A table of point defects in crystals that contain titanium with their distance to the site's neighbours and change in volume per atom

Using the chgnet package with CHGNet 0.3.0+D3(BJ), the distance to the site's neighbours and change in volume per atom were calculated for each of 15 point defects in crystals that contain titanium, and the table records the results.

| crystal | crystal structure | defect | mean distance to neighbours (Å) | change in volume (%) |
|---|---|---|---|---|
| ZrTiPb2O6 | I4mm | 16.7% F | 2.229 | 1.0 |
| MgTiO3 | R-3 | Cu-doped, cell of 40 atoms | 2.108 | -0.2 |
| Zr2HfTiO8 | I-42m | Nb-doped, cell of 60 atoms | 2.130 | -0.5 |
| TiSnS4 | P-3m1 | Se-doped, cell of 24 atoms | 2.564 | 0.3 |
| ZrHfTiGeO8 | Pm | 12.5% N | 2.049 | 1.3 |
| TiSn2Se6 | P-3m1 | 16.7% P | 2.428 | -3.6 |
| ZrTi2S6 | P-3m1 | V-doped, cell of 36 atoms | 2.397 | -3.8 |
| TiSnSeS3 | P3m1 | 8.33% As | 2.674 | -1.8 |
| TiSiO4 | F-43m | 25% Al | 1.742 | 3.1 |
| TiCoSb | half-Heusler | Te-doped, cell of 24 atoms | 2.448 | -0.3 |
| TiBr4 | C2/c | 6.25% S | 2.062 | -0.1 |
| MgHfTiO5 | Amm2 | In-doped, cell of 48 atoms | 2.155 | 0.2 |
| Sr3Ti2O7 | I4/mmm | Sc-doped, cell of 48 atoms | 2.059 | 1.4 |
| HfTiO4 | I4_1md | Nb-doped, cell of 36 atoms | 2.015 | 1.1 |
| BaSrTi2O6 | Pmm2 | Fe-doped, cell of 40 atoms | 2.033 | 0.3 |

The table showed a tendency for the distance to the site's neighbours to be smaller in crystals whose change in volume per atom was larger. For Se-doped TiSnS4 compared with Nb-doped Zr2HfTiO8, the tendency was reversed. The change in volume per atom was 0.3 % against -0.5 %, while the distance to the site's neighbours was 2.564 Å against 2.130 Å, so Se-doped TiSnS4 had the larger change in volume per atom and still the larger distance to the site's neighbours. We also recorded an exception for ZrTiPb2O6 with 16.7% F against TiBr4 with 6.25% S. With change in volume per atom values of 1.0 % and -0.1 %, ZrTiPb2O6 with 16.7% F was the one with the larger change in volume per atom, but its distance to the site's neighbours (2.229 Å) was larger than that of TiBr4 with 6.25% S (2.062 Å). The 3 crystals that contain tin had a mean distance to the site's neighbours of 2.555 Å, against 2.119 Å for the rest. The distance to the site's neighbours was largest for TiSnSeS3 with 8.33% As and smallest for TiSiO4 with 25% Al, with values of 2.674 Å and 1.742 Å.